Table: effective hole mass and band gap for crystals of space group I4/mmm

In this table you will find 9 crystals of space group I4/mmm. I computed their effective hole mass and band gap with PBEsol, running GPAW. Unlike the other values, the mean atomic mass follows from the chemical formula and not from the calculations.

| crystal | hole mass (mₑ) | mean atomic mass (u) | band gap (eV) |
|---|---|---|---|
| Cs2SnPbBr2Cl4 | 0.10 | 89.3 | 0.788 |
| Ba4As2O | 0.25 | 102.2 | 0.555 |
| Li2P2C | 0.30 | 17.6 | 0.943 |
| K2HgCl2F2 | 0.54 | 55.4 | 1.833 |
| Lu2ZnO4 | 0.70 | 68.5 | 0.443 |
| Cs2AlInBr2Cl4 | 0.80 | 70.9 | 2.243 |
| Rb2HgF4 | 0.84 | 63.9 | 1.950 |
| Sr2ZrO4 | 1.49 | 47.2 | 3.183 |
| Sr2HfO4 | 1.49 | 59.7 | 3.563 |

- As a rough rule, the larger the effective hole mass, the larger the band gap, with some exceptions.
- I would point to Lu2ZnO4 and Cs2SnPbBr2Cl4 as a case that goes against this. Although Lu2ZnO4 has the larger effective hole mass (0.70 mₑ, compared with 0.10 mₑ), its band gap (0.443 eV) is smaller than that of Cs2SnPbBr2Cl4 (0.788 eV).
- The 4 crystals that contain oxygen have a mean effective hole mass of 0.98 mₑ, the others one of 0.52 mₑ.